# Table of films that contain platinum with mean nearest-neighbour distance and work function

The table holds 14 films that contain platinum. It lists their mean nearest-neighbour distance and work function. GPAW 26.7.0 was used to compute these with PBE.

| crystal | crystal structure | film | mean nearest-neighbour distance (Å) | work function (eV) |
|---|---|---|---|---|
| Ni2PtGe3(010) | – | 10 Å, Pt at the surface | 2.40 | 4.9 |
| LaPt2SiGe(100) | P4/nmm | 4.4 Å | 2.56 | 4.1 |
| PdPtGe2(100) | Pmn2_1 | 5.5 Å | 2.49 | 4.5 |
| AgAuPt2(0001) | – | 7 Å, Pt at the surface | 2.87 | 5.7 |
| YPt2Si2(100) | P4/nmm | 6.3 Å | 2.55 | 4.4 |
| Zr3Pt2Si5(010) | – | 10 Å, Pt at the surface | 2.53 | 5.0 |
| V3Ni2Pt4(001) | – | 13 Å, Ni at the surface | 2.61 | 4.7 |
| CoPtSiGe(100) | P2_1 | 14.4 Å | 2.38 | 4.7 |
| AuPtSn8(010) | C222 | 5.9 Å | 2.80 | 4.1 |
| PtIrGe2(010) | Pmc2_1 | 18.8 Å | 2.47 | 4.8 |
| PtBiTe(001) | P2_13 | 10.1 Å | 2.73 | 4.3 |
| CuPt(10-10) | R-3m | 6.3 Å | 2.59 | 5.1 |
| LiPt(11-20) | – | 8 Å, Li at the surface | 2.61 | 3.8 |
| PtTe2(10-10) | – | 14 Å, Te at the surface | 2.68 | 4.9 |

Of all crystals here, AgAuPt2(0001) has the largest mean nearest-neighbour distance. Its value is 2.87 Å. The smallest mean nearest-neighbour distance is that of CoPtSiGe(100), at 2.38 Å. There is no clear trend of the mean nearest-neighbour distance with the work function in this table.